The table below lists the band gap and effective electron mass of 12 crystals of space group Pmm2, calculated with r2SCAN in VASP. The crystal structures were relaxed with PBEsol before these calculations. No calculation is needed for the mean atomic mass, which is determined by the formula.

| crystal | band gap (eV) | electron mass (mₑ) | mean atomic mass (u) |
|---|---|---|---|
| KLaHf2O6 | 4.14 | 0.67 | 63 |
| BaZr2PbO6 | 3.93 | 0.69 | 62 |
| KHf2BiO6 | 3.87 | 1.21 | 70 |
| KLaZr2O6 | 3.81 | 0.71 | 46 |
| ScTaPb2O6 | 3.06 | 0.33 | 74 |
| Ba3Ti2SnO9 | 2.68 | 1.56 | 51 |
| Ba3ZrTi2O9 | 2.59 | 0.81 | 50 |
| KLaTi2O6 | 2.26 | 0.65 | 37 |
| Al5InAs4P2 | 1.57 | 0.31 | 51 |
| ZnCdSeS | 1.52 | 0.14 | 72 |
| Pb4TeSe2S | 0.40 | 0.17 | 143 |
| Si3Ge3SnC | 0.30 | 0.25 | 54 |

There is a tendency for the band gap to be larger where the effective electron mass is larger. For Ba3Ti2SnO9 and KLaHf2O6, the tendency is reversed. Although Ba3Ti2SnO9 has the larger effective electron mass (1.56 mₑ against 0.67 mₑ), its band gap of 2.68 eV is smaller than that of KLaHf2O6, 4.14 eV. The effective electron mass ranges from 0.14 mₑ for ZnCdSeS to 1.56 mₑ for Ba3Ti2SnO9.